**Calculated maximum gap near the Fermi level and outward shift of the neighbours for point defects in crystals that contain zinc**

The table below lists the calculated maximum gap near the Fermi level and outward shift of the neighbours of 7 point defects in crystals that contain zinc. All values were obtained with r2SCAN+D4 in the unnamed code.

```
crystal      crystal structure                                                     defect  max. gap near the Fermi level (eV)  mean outward shift of neighbours (Å)
InGaZnO4                  Imma  O vacancy (next to 2 Ga, 1 In and 1 Zn), cell of 27 atoms                                 1.9                                  -0.1
Mg2Zn5O7                   R3m                  O vacancy (site 6 of 7), cell of 41 atoms                                 1.2                                  -0.1
KZn2BBr2O3                 R32                                B vacancy, cell of 35 atoms                                 2.8                                   0.0
Ca3Zn2Cu2P4              P-3m1        Ca vacancy (next to 6 Cu and 6 P), cell of 32 atoms                                 0.4                                   0.0
ZnO                zinc blende                                O vacancy, cell of 31 atoms                                 2.2                                  -0.2
Zn2CdTe3                  P3m1                        Zn-on-Cd antisite, cell of 24 atoms                                 1.4                                  -0.1
Mg3Zn2O5                  R-3m                        Mg-on-Zn antisite, cell of 40 atoms                                 3.4                                   0.0
```

No consistent connection between maximum gap near the Fermi level and outward shift of the neighbours can be read from these values. Of all the entries, the Mg-on-Zn antisite in Mg3Zn2O5 shows the largest maximum gap near the Fermi level and the Ca vacancy in Ca3Zn2Cu2P4 the smallest: 3.4 eV against 0.4 eV.